## Crystals that contain tellurium: density, effective electron mass and band gap

Below you'll find the density, effective electron mass and band gap of 10 crystals that contain tellurium. Everything was calculated in VASP at the r2SCAN+D3(BJ) level. The mean atomic mass follows directly from the chemical formula, so no calculation was needed for it.

```
crystal,structure,mean atomic mass (u),density (g/cm³),electron mass (mₑ),band gap (eV)
W4TeSe3S4,Pm,102.34,8.572,0.438,0.9
WMoTeSe3,C2/m,107.38,8.197,0.561,0.8
W3MoTe2S6,Pm,91.25,7.579,0.644,0.7
AsPTe3,C2/m,97.74,5.814,0.133,0.3
GaSb3Te2Se2S2,Cm,91.23,5.558,0.358,0.5
GaInTe2,P-6m2,109.94,5.505,0.271,0.6
Ga4Te3Se,P-6m2,92.58,5.319,0.156,0.3
Ga8Te2Se3S3,Cm,71.63,4.774,0.273,1.3
P8TeSe11,P1,62.20,3.990,1.034,1.8
Al4TeSe2S,P3m1,53.19,3.458,0.482,1.0
```

- If you split off the 7 crystals that contain selenium, their average band gap is 0.9 eV, compared with 0.5 eV for the others.
- In most cases, a crystal with a larger band gap also has a larger effective electron mass.
- Ga8Te2Se3S3 and W3MoTe2S6 don't follow the trend. The band gap of Ga8Te2Se3S3 is 1.3 eV, that of W3MoTe2S6 0.7 eV, yet Ga8Te2Se3S3 has the smaller effective electron mass: 0.273 mₑ against 0.644 mₑ.